Crystals that contain nickel: degree of spin polarisation near the Fermi level, mean nearest-neighbour distance and formation energy

This table records the degree of spin polarisation near the Fermi level, mean nearest-neighbour distance and formation energy obtained for 15 crystals that contain nickel. All values were calculated with PBEsol in VASP 6.6.1.

\begin{tabular}{lrrr}
\hline
crystal & degree of spin polarisation (\%) & mean nearest-neighbour distance (Å) & formation energy (eV/atom) \\
\hline
NiReGe (half-Heusler) & 37 & 2.4198 & 0.4790 \\
In3Ni4Au (P-6m2) & 55 & 2.5556 & 0.3051 \\
CoNiW2Si2 (R-3m) & 13 & 2.4058 & 0.1240 \\
Mn3Fe4Ni (C2/m) & 15 & 2.4103 & 0.1044 \\
Co2NiRh (P3m1) & 34 & 2.4528 & 0.0615 \\
Fe5Co2Ni2Pd (P4/mmm) & 74 & 2.4419 & 0.0522 \\
Fe6NiPt (P-6m2) & 54 & 2.4107 & 0.0489 \\
CoNi2Cu2 (R-3m) & 64 & 2.4487 & 0.0136 \\
CoNi6Cu (P4/mmm) & 72 & 2.4418 & 0.0102 \\
CoNi3 (C2/m) & 74 & 2.4385 & -0.0015 \\
FeNiPdPt (P2/m) & 63 & 2.6064 & -0.0503 \\
TiFeCoNi (Pmm2) & 56 & 2.4851 & -0.1977 \\
V3CoNi3Si (Pm) & 15 & 2.3784 & -0.2708 \\
MnNiSeS (Pmc2\_1) & 78 & 2.2084 & -0.3486 \\
Al4CoNiRh2 (P4/mmm) & 12 & 2.5204 & -0.8336 \\
\hline
\end{tabular}

The degree of spin polarisation near the Fermi level showed no clear dependence on formation energy across the table. At 78 %, MnNiSeS showed the highest degree of spin polarisation near the Fermi level of the table. Al4CoNiRh2 showed the lowest degree of spin polarisation near the Fermi level, at 12 %.